# Maximum shift of a host atom, outward shift of the neighbours and density of states near the Fermi level for a set of point defects in crystals that contain tantalum

Listed below are the calculated maximum shift of a host atom, outward shift of the neighbours and density of states near the Fermi level of 10 point defects in crystals that contain tantalum. The calculations were done with PBEsol in the unnamed plane-wave code.

```
crystal     crystal structure                                             defect  max. shift of a host atom (Å)  mean outward shift of neighbours (Å)  DOS within 0.4 eV of the Fermi level (states/eV per atom)
ZrTaTe2Se2               P2/m                       Zr vacancy, cell of 23 atoms                            0.2                                 −0.14                                                      0.442
Ta4WMo5                P4/mmm         Ta vacancy (site 2 of 2), cell of 39 atoms                            0.0                                 −0.03                                                      0.671
Zr2TaNb5N5               Pmm2         Zr vacancy (5-fold site), cell of 25 atoms                            0.1                                 −0.01                                                      0.564
TiTaNbO6                 C2/m                Ta-on-Ti antisite, cell of 36 atoms                            0.2                                  0.00                                                      0.270
Ta3B4                    Immm          B vacancy (3-fold site), cell of 34 atoms                            0.0                                  0.01                                                      0.235
Ta3Nb                   Fm-3m                Ta-on-Nb antisite, cell of 32 atoms                            0.0                                  0.01                                                      1.282
Zr2TaGe2               P4/mbm                Ge-on-Zr antisite, cell of 40 atoms                            0.1                                  0.03                                                      0.499
TaAl4Ir5               P4/mmm  Al-on-Ir antisite (8-fold site), cell of 40 atoms                            0.0                                  0.05                                                      0.248
TaW7N8                     Pm          W vacancy (site 1 of 7), cell of 31 atoms                            0.1                                  0.06                                                      0.380
Ta2F                     Fmmm                        F vacancy, cell of 35 atoms                            0.3                                  0.28                                                      0.709
```

The outward shift of the neighbours ranges from −0.14 Å for the Zr vacancy in ZrTaTe2Se2 to 0.28 Å for the F vacancy in Ta2F. Knowing the outward shift of the neighbours of a crystal in this set tells one little about its maximum shift of a host atom. The mean outward shift of the neighbours is −0.04 Å for the 3 crystals that contain zirconium and 0.05 Å for all other entries.